Calculated net spin moment per atom and formation energy of crystals that contain zirconium

Using VASP 6.6.1 with rVV10, we calculated the net spin moment per atom and formation energy of 8 crystals that contain zirconium. The results are tabulated here. The mean atomic mass is not a calculated result but follows from the formula.

| crystal | mean atomic mass (u) | net moment per atom (μB) | formation energy (eV/atom) |
|---|---|---|---|
| ZrVS4 (P-3m1) | 45.07 | 0.169 | −1.2596 |
| ZrMoS4 (P2/m) | 52.57 | 0.118 | −1.1153 |
| ZrMoSe4 (P2/m) | 83.84 | 0.101 | −0.7701 |
| ZrVTe2S2 (P-6m2) | 76.91 | 0.100 | −0.6765 |
| ZrVMo2Se8 (P-3m1) | 80.49 | 0.093 | −0.6179 |
| ZrHf2VSe8 (P-3m1) | 94.24 | 0.091 | −1.0970 |
| ZrTi2VSe8 (P-3m1) | 72.47 | 0.089 | −0.9973 |
| Zr2MoSnTe8 (P2/m) | 118.16 | 0.071 | −0.4103 |

A larger net spin moment per atom mostly goes with a lower mean atomic mass, though not in every case. This does not hold for ZrMoSe4 and ZrTi2VSe8: ZrMoSe4 has the larger net spin moment per atom (0.101 μB against 0.089 μB), but its mean atomic mass is higher (83.84 u against 72.47 u). Crystals that contain sulfur (3 in total) have a mean net spin moment per atom of 0.129 μB, against 0.089 μB for the others.